### Table of effective electron mass, density and mean nearest-neighbour distance: crystals of space group P4/mmm

This table holds calculated effective electron mass, density and mean nearest-neighbour distance for 15 crystals of space group P4/mmm. The method is PBE, and the program is the unnamed code.

| crystal | electron mass (mₑ) | density (g/cm³) | mean nearest-neighbour distance (Å) |
|---|---|---|---|
| CsPbI2Br | 0.184 | 4.5 | 3.356 |
| Ba3Zr2HfO9 | 0.528 | 6.8 | 2.282 |
| BaCaZr2O6 | 0.519 | 5.2 | 2.249 |
| CaZr2SnO6 | 0.717 | 5.1 | 2.238 |
| MgMnF4 | 0.475 | 3.8 | 2.201 |
| BaSc2HfO6 | 0.611 | 6.4 | 2.150 |
| HfTi2Pb3O9 | 0.760 | 8.7 | 2.149 |
| ZrTi2Pb3O9 | 0.766 | 7.9 | 2.149 |
| BaSrTi2O6 | 0.598 | 5.5 | 2.142 |
| La2YAlO6 | 0.820 | 5.9 | 2.126 |
| Ba2NaTa3O10 | 0.425 | 6.7 | 2.116 |
| NaCa2Nb3O10 | 0.466 | 3.9 | 2.070 |
| KTi2AlO6 | 0.409 | 3.7 | 2.052 |
| LaYAl2O6 | 0.530 | 5.9 | 2.035 |
| Na2Si2O5 | 0.395 | 3.4 | 1.888 |

Effective electron mass ranges from 0.184 mₑ for CsPbI2Br to 0.820 mₑ for La2YAlO6. A larger effective electron mass tends to go with a higher density. Compare CaZr2SnO6 with Ba2NaTa3O10. With 0.717 mₑ, CaZr2SnO6 has the larger effective electron mass (against 0.425 mₑ), yet its density of 5.1 g/cm³ is lower than the 6.7 g/cm³ of Ba2NaTa3O10. La2YAlO6 and Ba3Zr2HfO9 are another exception. La2YAlO6 has the larger effective electron mass (0.820 mₑ against 0.528 mₑ), yet its density is lower than that of Ba3Zr2HfO9 (5.9 g/cm³ against 6.8 g/cm³).